Films that contain zinc: minimum direct gap, electron affinity and ionisation energy

For 7 films that contain zinc we calculated the minimum direct gap, electron affinity and ionisation energy with PBEsol, using SIESTA 5.4.2. The results are collected in the table below. The geometries were taken from earlier relaxations performed with PBE.

```
crystal           crystal structure   film  minimum direct gap (eV)  electron affinity (eV)  ionisation energy (eV)
Sr2ZnWO6(010)                P2_1/c  5.7 Å                    3.007                    1.86                    4.85
Zn4CdSeS4(11-20)                R3m  3.9 Å                    2.947                    3.31                    6.26
ZnCdSeS(11-20)                 P3m1  6.1 Å                    2.192                    3.83                    6.02
MgZnO2(11-20)                  P3m1  4.9 Å                    2.151                    3.15                    5.29
CaZn2Sb2(11-20)               P-3m1  4.5 Å                    1.712                    3.10                    4.62
ZnAlInO4(11-20)                 R3m  4.9 Å                    1.297                    4.42                    5.66
ZnSnN2(11-20)                   R3m  6.8 Å                    0.338                    4.81                    5.11
```

Broadly speaking, the minimum direct gap and the electron affinity move in opposite directions: where the former is larger, the latter is usually smaller. This tendency is not without exceptions. Zn4CdSeS4(11-20) has a larger minimum direct gap than CaZn2Sb2(11-20) (2.947 eV against 1.712 eV), yet its electron affinity is larger (3.31 eV against 3.10 eV). The largest minimum direct gap in the table is that of Sr2ZnWO6(010) (3.007 eV), and the smallest is that of ZnSnN2(11-20) (0.338 eV).